Results for crystals that contain chlorine: band gap, density and formation energy

The following table holds the band gap, density and formation energy of 11 crystals that contain chlorine. Each value was obtained from a rev-vdW-DF2 calculation in Quantum ESPRESSO.

```
crystal   structure  band gap (eV)  density (g/cm³)  formation energy (eV/atom)
TlAuAsCl       P3m1           0.00            6.785                       -0.14
CdSnPCl        P3m1           0.00            5.105                       -0.21
In2SbCl       P-6m2           0.00            4.120                       -0.28
PbCSNCl      P2_1/m           2.76            4.829                       -0.39
SnCl3         P-31m           0.00            3.381                       -0.99
CdPbCl4        P2/m           3.24            4.563                       -1.24
CdPb2Cl6       P3m1           2.67            4.745                       -1.24
BeCl2     CdI2 type           5.75            2.563                       -1.37
LiCl      CsCl type           4.45            2.034                       -1.72
HfCl3         P-31m           0.00            5.012                       -1.82
LiCl      rock salt           6.37            2.113                       -2.01
```

The band gap and the density broadly run in opposite directions. One exception is PbCSNCl. Its band gap of 2.76 eV exceeds the 0.00 eV of SnCl3, but its density (4.829 g/cm³) is higher than that of SnCl3 (3.381 g/cm³).